For 10 crystals that contain gallium, the table reports the minimum optical phonon frequency and shear modulus as calculated with MACE-MPA-0 in MACE 0.3.16. The formula of each crystal fixes its mean atomic mass, so this column is not a calculated result.

| crystal | min. optical phonon at Γ (cm⁻¹) | shear modulus (GPa) | mean atomic mass (u) |
|---|---|---|---|
| AlGaFe2 (P4/mmm) | 181.59 | 61.62 | 52.1 |
| Al2GaAsN2 (Imm2) | 125.72 | 56.81 | 37.8 |
| Al3Ga2SbN6 (Cm) | 104.10 | 73.85 | 35.5 |
| SrGa2 (P6/mmm) | 85.54 | 31.58 | 75.7 |
| ScNbGa2 (Pmmm) | 79.75 | 56.91 | 69.3 |
| Zn6Al3GaO12 (Cm) | 64.38 | 53.06 | 33.4 |
| AlGa2SbAs2 (I-4m2) | 64.32 | 29.12 | 73.0 |
| AlGa7As6N2 (R3m) | 29.94 | 26.02 | 62.0 |
| Ga7BiAs3N3 (R3m) | 17.87 | 17.44 | 68.8 |
| GaTlTeSe (C2) | 15.92 | 8.26 | 120.2 |

No crystal here exceeds Al3Ga2SbN6 in shear modulus (73.85 GPa), and none falls below GaTlTeSe (8.26 GPa). The shear modulus and the minimum optical phonon frequency mostly rise together: a higher shear modulus usually comes with a higher minimum optical phonon frequency. Against the trend, the minimum optical phonon frequency of Al3Ga2SbN6 is lower than that of AlGaFe2, 104.10 cm⁻¹ against 181.59 cm⁻¹, although its shear modulus is higher, 73.85 GPa against 61.62 GPa. A mean shear modulus of 50.08 GPa holds for the 6 crystals that contain aluminium, against 28.55 GPa for the rest.